The table lists the minimum direct gaps of 10 crystals that contain tin, as calculated with PBEsol+D3 in GPAW 26.7.0. The geometries used here were obtained from an earlier relaxation with r2SCAN+D3(BJ). The mean atomic mass is derived from the chemical formula rather than from the calculations.

| crystal | structure | mean atomic mass (u) | minimum direct gap (eV) |
|---|---|---|---|
| GeSn2Se6 | C2/m | 87.10 | 0.324 |
| GeSn2Se6 | P-31m | 87.10 | 0.697 |
| AlSnTe3 | P-31m | 105.70 | 0.697 |
| Sn2SeS3 | Cm | 68.76 | 1.216 |
| ZnSnO2 | P2_1/m | 54.02 | 1.460 |
| ZnSnO2 | P4mm | 54.02 | 1.830 |
| SnS2 | CdI2 type | 60.94 | 1.830 |
| MgSnO2 | P4mm | 43.75 | 1.960 |
| SnO | Pmn2_1 | 67.35 | 1.961 |
| SnH9C3I | P2_1/m | 20.77 | 3.890 |

In general, the mean atomic mass is lower where the minimum direct gap is larger. One exception is given by SnO and ZnSnO2 (P2_1/m), with values of minimum direct gap of 1.961 eV and 1.460 eV and values of mean atomic mass of 67.35 u and 54.02 u. Here the crystal with the larger minimum direct gap, SnO, has the higher mean atomic mass. At the top of the range in minimum direct gap stands SnH9C3I with 3.890 eV. At the bottom stands GeSn2Se6 (C2/m) with 0.324 eV. A mean minimum direct gap of 0.746 eV is found for the 3 crystals that contain selenium. For the others, the mean is 1.947 eV.